For 7 crystals of two elements, the band gaps were calculated with SCAN, using VASP. The results are given in the following table. Before these calculations, the structures were relaxed with HSE06+D3. The mean atomic mass required no calculation of the crystal and was obtained from the formula alone.

| crystal | structure | band gap (eV) | mean atomic mass (u) |
|---|---|---|---|
| CO2 | Pnma | 7.178 | 15 |
| CO2 | rutile | 7.118 | 15 |
| RuO4 | C2/c | 2.885 | 33 |
| SnS2 | P6_3mc | 1.715 | 61 |
| WS2 | R3m | 1.298 | 83 |
| InSe | P-6m2 | 0.738 | 97 |
| HfSe2 | R-3m | 0.682 | 112 |

Of the crystals in the table, CO2 (Pnma) had the largest band gap, at 7.178 eV, and HfSe2 the smallest, at 0.682 eV. Crystals with a higher mean atomic mass generally had a smaller band gap. The 3 crystals that contain oxygen had a mean band gap of 5.727 eV, against 1.108 eV for the others.